## Calculated minimum direct gap, formation energy and density for crystals of space group P4/nmm

The table holds calculated minimum direct gap, formation energy and density for 8 crystals of space group P4/nmm. All runs used PBEsol in GPAW 26.7.0.

```
crystal  minimum direct gap (eV)  formation energy (eV/atom)  density (g/cm³)
RbKO                       1.540                      -0.919             3.31
KCaBi                      1.143                      -0.714             4.02
BaSrF4                     6.727                      -3.888             4.71
CaMnAsF                    0.283                      -1.845             4.81
RbTlO                      1.024                      -0.807             5.49
BaAgTeF                    1.531                      -1.962             6.78
SrCdBiF                    0.440                      -1.693             7.45
BaCdBiF                    0.157                      -1.735             7.63
```

I see a tendency for a larger minimum direct gap to go with a lower density. It is not without exceptions. Compare BaAgTeF with CaMnAsF: BaAgTeF has the larger minimum direct gap (1.531 eV versus 0.283 eV), but a density (6.78 g/cm³) that is higher than that of CaMnAsF (4.81 g/cm³). Of all entries, BaCdBiF shows the highest density, 7.63 g/cm³. At the other end is RbKO, with 3.31 g/cm³. RbKO and BaAgTeF share almost the same minimum direct gap, at 1.540 eV and 1.531 eV, but their density differs, 3.31 g/cm³ for RbKO and 6.78 g/cm³ for BaAgTeF. These calculations do not show whether every one of these crystals can be made, and some exist only on paper.